Maximum gap near the Fermi level and maximum atomic spin moment of point defects in crystals that contain cadmium

This page collects the calculated maximum gap near the Fermi level and maximum atomic spin moment of 7 point defects in crystals that contain cadmium, obtained with PBEsol in GPAW 26.7.0.

| crystal | crystal structure | defect | max. gap near the Fermi level (eV) | max. spin moment of an atom (μB) |
|---|---|---|---|---|
| Cd5Te4Se | R3m | Mn-doped, cell of 30 atoms | 0.39 | 4.134 |
| CdI2 | – | 12.5% S, sheet | 2.17 | 0.334 |
| Mg2ZnCdO4 | P3m1 | Zn vacancy, cell of 31 atoms | 1.01 | 0.243 |
| ZnCdSnO4 | Imma | Zn vacancy, cell of 27 atoms | 0.70 | 0.213 |
| Al2CdS4 | I-4 | Cd vacancy, cell of 34 atoms | 2.49 | 0.202 |
| Mg2Zn2CdO5 | Cm | Zn vacancy (site 1 of 2), cell of 29 atoms | 1.33 | 0.201 |
| K2CdSe2O6 | R-3m | Al-doped, cell of 44 atoms | 3.50 | 0.155 |

A larger maximum gap near the Fermi level tends to go with a smaller maximum atomic spin moment. One exception is CdI2 with 12.5% S compared with the Zn vacancy in ZnCdSnO4: a larger maximum gap near the Fermi level (2.17 eV against 0.70 eV), but a larger maximum atomic spin moment (0.334 μB against 0.213 μB). The maximum gap near the Fermi level ranges from 0.39 eV for Mn-doped Cd5Te4Se to 3.50 eV for Al-doped K2CdSe2O6.